Each of the 17 crystals with the hcp structure in the table was calculated with PET-OMat-S in UPET, and the rows give the resulting lattice parameter c, elastic constant C13 and maximum zone-centre phonon frequency without LO shift.

| crystal | c (Å) | C13 (GPa) | max. phonon at Γ, no LO shift (cm⁻¹) |
|---|---|---|---|
| Re | 4.48 | 221.9 | 110.4 |
| Ir | 4.44 | 218.7 | 194.4 |
| Os | 4.35 | 213.1 | 205.6 |
| Pt | 4.66 | 212.8 | 179.4 |
| Ru | 4.29 | 157.9 | 247.3 |
| Ni | 4.07 | 127.0 | 291.8 |
| Au | 4.88 | 115.4 | 135.4 |
| Pd | 4.61 | 115.3 | 204.8 |
| Fe | 3.88 | 102.0 | 293.6 |
| Co | 4.01 | 65.6 | 264.2 |
| Ag | 4.78 | 64.6 | 158.2 |
| Zr | 5.15 | 61.8 | 138.1 |
| Sc | 5.14 | 33.1 | 226.0 |
| Tl | 5.58 | 25.8 | 72.2 |
| Y | 5.68 | 23.0 | 141.0 |
| Mg | 5.16 | 17.3 | 244.9 |
| Gd | 5.76 | 14.3 | 85.1 |

Of all crystals in the table, Re has the highest elastic constant C13, at 221.9 GPa, and Gd the lowest, at 14.3 GPa. The lattice parameter c and the elastic constant C13 move mostly in opposite directions: a larger lattice parameter c usually goes with a lower elastic constant C13. The lattice parameter c of Re is larger than that of Fe, 4.48 Å compared with 3.88 Å, and still its elastic constant C13 is higher: 221.9 GPa for Re, 102.0 GPa for Fe. Likewise, the lattice parameter c of Pt is larger than that of Co, with 4.66 Å against 4.01 Å, while the elastic constant C13 of Pt is higher, at 212.8 GPa against 65.6 GPa.